Density, minimum direct gap and volume per atom for crystals that contain silicon

The table below lists the density, minimum direct gap and volume per atom of 13 crystals that contain silicon. All values were calculated with RPBE in VASP 6.6.1.

```
crystal     structure  density (g/cm³)  minimum direct gap (eV)  volume per atom (Å³)
HfSiO4          P-3m1              3.3                      4.0                23.008
SiGe             P3m1              3.7                      0.2                22.571
TiSiO4          P-3m1              1.9                      3.2                20.920
SiCO4           P-3m1              2.0                      1.4                14.213
Si2N2O         Cmc2_1              2.7                      5.0                12.358
Si2PbN4         I-42d              6.1                      0.8                12.341
YVSi2O8         I-4m2              4.0                      0.8                11.224
FeSi            P2_13              6.2                      0.2                11.176
ZnSiN2            R3m              4.6                      0.5                11.027
HfSi2N4         I-42d              6.4                      3.2                10.793
ZrHfSiGeO8        I-4              6.5                      4.2                10.591
Si2GeN4         I-42d              4.1                      3.0                10.581
SiO2           rutile              4.1                      4.8                 8.191
```

As a general tendency, the density is lower where the volume per atom is larger. Here is one case that does not fit: the volume per atom is 11.176 Å³ for FeSi and 10.581 Å³ for Si2GeN4, while the density is 6.2 g/cm³ for FeSi and 4.1 g/cm³ for Si2GeN4, so FeSi has the higher density of the two.

Here FeSi takes up more room per atom than Si2GeN4 and is still the denser one. That comes entirely from its heavier atoms, with a mean atomic mass of 42 u against 26 u. HfSi2N4 and SiO2 are another exception: HfSi2N4 has the larger volume per atom (10.793 Å³ against 8.191 Å³), yet its density is higher than that of SiO2 (6.4 g/cm³ against 4.1 g/cm³). Although HfSi2N4 has the larger volume per atom, it is denser than SiO2. The reason is the mean atomic mass: 42 u for HfSi2N4 against 20 u for SiO2. Since density is mean atomic mass over volume per atom, that is all there is to it. The largest volume per atom belongs to HfSiO4 (23.008 Å³), and the smallest to SiO2 (8.191 Å³). The volume per atom is almost equal for Si2N2O (12.358 Å³) and Si2PbN4 (12.341 Å³). Their density, however, differs clearly, with 2.7 g/cm³ for Si2N2O and 6.1 g/cm³ for Si2PbN4.